Films that contain tantalum: density of states near the Fermi level and work function from calculation

Listed here are 12 films that contain tantalum together with their density of states near the Fermi level and work function, which were obtained from optB86b-vdW calculations in VASP. Structural relaxation had been carried out separately with PBE, prior to the calculations reported here.

<table>
<tr><th>crystal</th><th>crystal structure</th><th>film</th><th>DOS within 0.2 eV of the Fermi level (states/eV per atom)</th><th>work function (eV)</th></tr>
<tr><td>ZrTa2C3(001)</td><td>Immm</td><td>19.3 Å</td><td>0.3</td><td>4.50</td></tr>
<tr><td>Ta4NbC5(100)</td><td>–</td><td>9 Å, Ta at the surface</td><td>0.3</td><td>4.42</td></tr>
<tr><td>TaNbC2(11-20)</td><td>R-3m</td><td>9.5 Å</td><td>0.4</td><td>4.15</td></tr>
<tr><td>Ta3NbWC5(100)</td><td>–</td><td>9 Å, W at the surface</td><td>0.4</td><td>4.98</td></tr>
<tr><td>Ta2AsP(100)</td><td>Imm2</td><td>10.1 Å</td><td>0.5</td><td>4.88</td></tr>
<tr><td>TaVP2(010)</td><td>Imm2</td><td>9.9 Å</td><td>0.6</td><td>4.93</td></tr>
<tr><td>TiTaSi2(11-20)</td><td>R-3m</td><td>3.6 Å</td><td>0.7</td><td>4.55</td></tr>
<tr><td>TaAl(11-20)</td><td>WC type</td><td>8.8 Å</td><td>0.8</td><td>3.97</td></tr>
<tr><td>Ta2Au(001)</td><td>–</td><td>10 Å, Au at the surface</td><td>0.9</td><td>5.18</td></tr>
<tr><td>TaNbRu2(110)</td><td>P4/mmm</td><td>8.7 Å</td><td>1.0</td><td>4.84</td></tr>
<tr><td>TiTa2(001)</td><td>–</td><td>10 Å, Ti at the surface</td><td>1.4</td><td>3.47</td></tr>
<tr><td>Ta2W(001)</td><td>–</td><td>10 Å, W at the surface</td><td>1.4</td><td>4.28</td></tr>
</table>

Here the work function and the density of states near the Fermi level appear to be largely unrelated. Of all entries, TiTa2(001) has the smallest work function at 3.47 eV, whereas Ta2Au(001) reaches 5.18 eV, the largest work function listed.